### Band gap and lattice parameter c of crystals of space group P1

For 12 crystals of space group P1, the band gap and lattice parameter c given below were obtained from r2SCAN+D3(BJ) calculations performed in the unnamed code. Mean atomic masses were determined from the formulas and are not computed results.

```
crystal        band gap (eV)  c (Å)  mean atomic mass (u)
Zn4SiGe3N8               2.5   6.32                  38.7
GeSn3Se2S6               2.1   8.14                  64.9
AlGaB10As2N10            0.0   9.10                  20.6
Zr4Se3S5                 0.8   6.52                  63.5
AlIn3Se4                 1.6   6.36                  85.9
Al3GaTe10                0.9   8.34                 101.9
Ge3SnSe2S6               2.3   8.05                  57.2
K4Se3S3                  1.2   7.40                  48.9
Ti3Te4S2                 0.0   6.98                  79.8
ZrSeS                    0.9   7.07                  67.4
Zr4Se5S3                 0.7   6.61                  71.3
Y5In3O12                 3.8   8.13                  49.0
```

In this set, lattice parameter c and mean atomic mass do not appear to be related in any clear way.